# Distance to the site's neighbours, change in volume per atom and maximum gap near the Fermi level of point defects in crystals that contain zinc

Below are the distance to the site's neighbours, change in volume per atom and maximum gap near the Fermi level of 13 point defects in crystals that contain zinc. None of these numbers are measured. They come from PBEsol calculations done in VASP.

```
crystal     crystal structure                                               defect  mean distance to neighbours (Å)  change in volume (%)  max. gap near the Fermi level (eV)
ZnGeP2                  I-42d                                               10% Au                            2.381                  0.32                                 0.9
ZnCd2Te3                I-4m2                           Mn-doped, cell of 30 atoms                            2.694                  0.35                                 0.7
ZnS                       R3m                                             6.67% Au                            2.424                  0.72                                 1.5
MgZnMo2O8                  P2                           Ta-doped, cell of 24 atoms                            1.921                  0.91                                 2.5
ZnCd3Se4                P-43m                           Hg-doped, cell of 32 atoms                            2.658                  1.60                                 0.5
CaZn2P2                  C2/m  12.5% Si, +1.5% biaxial strain in the (11-20) plane                            2.437                 -0.18                                 0.3
MgZnCdO3               P2_1/m                           Ga-doped, cell of 24 atoms                            2.116                 -0.57                                 0.8
ZnCd6Te7                   Cm                                             8.33% In                            2.908                  1.38                                 0.5
ZnCd4Se2S3                R3m                            P-doped, cell of 30 atoms                            2.474                 -0.18                                 0.5
MgZn2O3                    Cm                                               25% Ga                            1.941                  2.25                                 0.9
MgZnSe2                    Cm                                              6.25% N                            1.998                 -4.14                                 1.7
Mg2Zn2SeS3                 Cm    25% Ga, +1.6% biaxial strain in the (10-10) plane                            2.454                  2.00                                 1.0
Mg6ZnO7                  C2/m                           Ga-doped, cell of 42 atoms                            2.115                  1.55                                 3.1
```

- Crystals with a larger maximum gap near the Fermi level tend to have a smaller distance to the site's neighbours, though this is a tendency rather than a strict rule.
- The trend does not hold everywhere. Mn-doped ZnCd2Te3 has a larger maximum gap near the Fermi level than CaZn2P2 with 12.5% Si (0.7 eV vs. 0.3 eV), and still its distance to the site's neighbours (2.694 Å) is larger than that of CaZn2P2 with 12.5% Si (2.437 Å).
- Ga-doped MgZnCdO3 and Mg2Zn2SeS3 with 25% Ga break the pattern as well. Although Mg2Zn2SeS3 with 25% Ga has the larger maximum gap near the Fermi level (1.0 eV, compared with 0.8 eV for Ga-doped MgZnCdO3), its distance to the site's neighbours of 2.454 Å is larger than the 2.116 Å of Ga-doped MgZnCdO3.
- Of all the entries, Ga-doped Mg6ZnO7 comes out with the largest maximum gap near the Fermi level (3.1 eV) and CaZn2P2 with 12.5% Si with the smallest (0.3 eV).